**Computed electron affinity, ionisation energy and band gap across films that contain gold**

The table below lists electron affinity, ionisation energy and band gap for 10 films that contain gold, all calculated with r2SCAN in VASP.

```json
[
  {"crystal": "CsAuO(100)", "crystal structure": "Cmcm", "film": "11.6 Å", "electron affinity (eV)": 1.29, "ionisation energy (eV)": 2.890, "band gap (eV)": 1.600},
  {"crystal": "Ca2AuN(110)", "crystal structure": "Cmcm", "film": "3.4 Å", "electron affinity (eV)": 1.90, "ionisation energy (eV)": 2.649, "band gap (eV)": 0.751},
  {"crystal": "KAuS(100)", "crystal structure": "Cmcm", "film": "15.7 Å", "electron affinity (eV)": 2.10, "ionisation energy (eV)": 4.491, "band gap (eV)": 2.392},
  {"crystal": "YAuO2(10-10)", "crystal structure": "P6_3/mmc", "film": "6.1 Å", "electron affinity (eV)": 2.48, "ionisation energy (eV)": 5.755, "band gap (eV)": 3.279},
  {"crystal": "YAuSn(110)", "crystal structure": "half-Heusler", "film": "4.7 Å", "electron affinity (eV)": 3.46, "ionisation energy (eV)": 3.877, "band gap (eV)": 0.416},
  {"crystal": "Au4IN(100)", "crystal structure": "I-4m2", "film": "3.6 Å", "electron affinity (eV)": 4.33, "ionisation energy (eV)": 4.502, "band gap (eV)": 0.169},
  {"crystal": "RbAuI3(100)", "crystal structure": "C2/m", "film": "17.6 Å", "electron affinity (eV)": 4.55, "ionisation energy (eV)": 5.346, "band gap (eV)": 0.791},
  {"crystal": "AuTeI(001)", "crystal structure": "P2_1/c", "film": "10.7 Å", "electron affinity (eV)": 4.94, "ionisation energy (eV)": 6.195, "band gap (eV)": 1.256},
  {"crystal": "CsAuBr3(100)", "crystal structure": "I4/mmm", "film": "11.5 Å", "electron affinity (eV)": 5.36, "ionisation energy (eV)": 6.448, "band gap (eV)": 1.083},
  {"crystal": "AuO(001)", "crystal structure": "C2/c", "film": "5.1 Å", "electron affinity (eV)": 6.04, "ionisation energy (eV)": 6.319, "band gap (eV)": 0.279}
]
```

Crystals with a higher ionisation energy mostly have a larger electron affinity as well, though not in every case. Compare YAuO2(10-10) with Au4IN(100): YAuO2(10-10) has the higher ionisation energy, 5.755 eV against 4.502 eV, while its electron affinity of 2.48 eV is smaller than the 4.33 eV of Au4IN(100). With ionisation energy values of 4.491 eV and 4.502 eV, KAuS(100) and Au4IN(100) are nearly matched, whereas their electron affinity comes out at 2.10 eV and 4.33 eV.